# Summary of Fermi velocity and formation energy across crystals of space group P3m1

This table holds Fermi velocity and formation energy of 13 crystals of space group P3m1, each computed with LDA using CP2K.

| crystal | mean Fermi velocity (×10⁵ m/s) | formation energy (eV/atom) |
|---|---|---|
| B2SbN | 4.170 | 0.6120 |
| CdSiBi2 | 4.328 | 0.3564 |
| InBAs2 | 4.243 | 0.2789 |
| CdSiSb2 | 4.282 | 0.2238 |
| CdSiAs2 | 3.930 | 0.0902 |
| CdSiP2 | 4.123 | 0.0268 |
| MnMoH | 2.988 | −0.0187 |
| MgSiAs2 | 3.027 | −0.1060 |
| Ga2SbN | 5.147 | −0.1804 |
| GaBAsN | 10.522 | −0.4457 |
| GaBPN | 11.842 | −0.4727 |
| VAsCl | 1.343 | −0.6633 |
| ScCoTeSe | 2.941 | −0.7930 |

The Fermi velocity is highest for GaBPN and lowest for VAsCl, at 11.842 ×10⁵ m/s and 1.343 ×10⁵ m/s. This table shows no consistent relation between the formation energy and the Fermi velocity. Of the entries, 3 contain gallium. Their Fermi velocity averages 9.170 ×10⁵ m/s, that of the others 3.538 ×10⁵ m/s. Replacing one element by the next one down its group moves the Fermi velocity up at some steps and down at others: CdSiP2 4.123 ×10⁵ m/s, CdSiAs2 3.930 ×10⁵ m/s, CdSiSb2 4.282 ×10⁵ m/s, CdSiBi2 4.328 ×10⁵ m/s.